Using VASP 6.6.1 with PBE, we obtained the volume per atom, band gap and maximum atomic spin moment of 7 crystals of space group I-42d, listed below.

| crystal | volume per atom (Å³) | band gap (eV) | max. spin moment of an atom (μB) |
|---|---|---|---|
| MnCdTe2 | 33.99 | 0.371 | 4.274 |
| CoCl2 | 27.82 | 0.337 | 2.464 |
| VS2 | 25.25 | 0.000 | 1.123 |
| CrS2 | 24.64 | 0.000 | 2.137 |
| KNiO2 | 15.41 | 0.332 | 1.292 |
| KMnO2 | 15.08 | 0.000 | 3.092 |
| NaCrN2 | 13.52 | 0.000 | 1.054 |

At the two ends of the volume per atom range sit MnCdTe2, with 33.99 Å³, and NaCrN2, with 13.52 Å³. The band gap and the volume per atom broadly rise together: where the band gap is larger, the volume per atom is mostly larger. The trend does not hold for KNiO2 and VS2. Although KNiO2 has the larger band gap (0.332 eV versus 0.000 eV), its volume per atom of 15.41 Å³ is smaller than the 25.25 Å³ of VS2.